### Worked example: Young's modulus and minimum direct gap of crystals of three elements

For this exercise we take 10 crystals of three elements and tabulate their Young's modulus and minimum direct gap. Every value was calculated with PBEsol, using the unnamed code.

```
crystal	structure	Young's modulus (GPa)	minimum direct gap (eV)
HfSiO4	Pmn2_1	324.7	2.879
Ge2SnC3	Imm2	298.0	1.553
ScAl3O6	R-3	288.0	5.246
W2MoO9	Cmmm	282.2	1.010
MgNiO3	R-3	231.7	1.214
Ga7BP8	Pm	144.2	0.918
MgZn2O3	P3m1	114.5	1.222
YTlO3	R32	112.7	1.371
Li2HCl	R-3m	52.7	3.889
H4NF	P6_3mc	17.8	6.475
```

In this table there is no clear relation between the Young's modulus and the minimum direct gap. Looking down the minimum direct gap column, the values run from 0.918 eV for Ga7BP8 up to 6.475 eV for H4NF.